**Calculated density of states near the Fermi level and Fermi velocity of crystals that contain antimony**

In the table that follows, 10 crystals that contain antimony are listed together with their density of states near the Fermi level and Fermi velocity. These values were not measured but calculated, with r2SCAN in VASP. The atomic positions and cells had been relaxed with LDA before the present calculations were made. The mean atomic mass listed in the table followed from the formula alone, not from the calculations.

```
crystal  structure  DOS within 0.2 eV of the Fermi level (states/eV per atom)  mean atomic mass (u)  mean Fermi velocity (×10⁵ m/s)
InAuSb2        R3m                                                      0.567                138.83                             6.7
AgAuSb2       Cmmm                                                      0.366                137.09                            13.0
NiSnSb2        R3m                                                      0.585                105.23                             6.1
CdSiSb2       P3m1                                                      0.394                 96.00                             4.1
In2SbP          Cm                                                      0.395                 95.59                             8.7
Ru2SbS        Pmm2                                                      0.493                 88.99                             3.9
MnSiSb2       P3m1                                                      0.378                 81.64                             5.1
Ga2SbP          Cm                                                      0.318                 73.05                             9.7
GaBSbAs        R3m                                                      0.337                 69.30                             9.5
Al2SbP          Cm                                                      0.333                 51.67                             9.5
```

Where the density of states near the Fermi level was higher, the mean atomic mass was mostly higher too. One exception was Ru2SbS: its density of states near the Fermi level was higher than that of AgAuSb2 (0.493 states/eV per atom against 0.366 states/eV per atom), yet its mean atomic mass, 88.99 u, was lower than the 137.09 u of AgAuSb2. No consistent rise or fall of the density of states near the Fermi level appeared in the series Al2SbP 0.333 states/eV per atom, Ga2SbP 0.318 states/eV per atom, In2SbP 0.395 states/eV per atom, although only one element changed, down its group.